### Calculated work function and density of states near the Fermi level of films that contain silicon

The following table contains the work function and density of states near the Fermi level of 15 films that contain silicon. None of the values are measured. They were obtained from calculations with PBEsol in GPAW 26.7.0. Structural relaxation was done separately, with LDA, before the properties were calculated.

| crystal | crystal structure | film | work function (eV) | DOS within 0.2 eV of the Fermi level (states/eV per atom) |
|---|---|---|---|---|
| SiGe2C(11-20) | R3m | 8.8 Å | 4.5 | 0.301 |
| CoSi2(111) | fluorite | 9.2 Å | 5.2 | 0.687 |
| Pt4Si2GePb(100) | – | 7 Å, Pb at the surface | 4.5 | 0.384 |
| MoSiC2(11-20) | P6_3mc | 7.7 Å | 4.7 | 0.512 |
| Pt4Si2GeSn(100) | – | 7 Å, Sn at the surface | 4.8 | 0.366 |
| TiSiGe(010) | Fdd2 | 10.7 Å | 4.0 | 0.643 |
| Pt2SiGe(100) | – | 7 Å, Ge at the surface | 4.9 | 0.389 |
| ZrPt4Si2Ge(100) | – | 7 Å, Zr at the surface | 4.1 | 0.360 |
| CoNiSiSn(110) | P4mm | 9.1 Å | 4.6 | 0.693 |
| ZrPtSi2(100) | Pmn2_1 | 6.1 Å | 4.3 | 0.498 |
| TiVSi4(010) | Amm2 | 6.9 Å | 4.6 | 0.501 |
| Si2GeC(100) | Pmn2_1 | 5.0 Å | 4.8 | 0.448 |
| Hf2Si(101) | I4/mcm | 14.0 Å | 3.5 | 0.568 |
| MnFe2Si(110) | Heusler | 5.8 Å | 4.9 | 1.101 |
| NiSi(100) | Pnma | 10.1 Å | 4.9 | 0.421 |

In this set, CoSi2(111) stands at the top in work function, with 5.2 eV, and Hf2Si(101) at the bottom, with 3.5 eV. No clear connection between the density of states near the Fermi level and the work function can be seen among these crystals.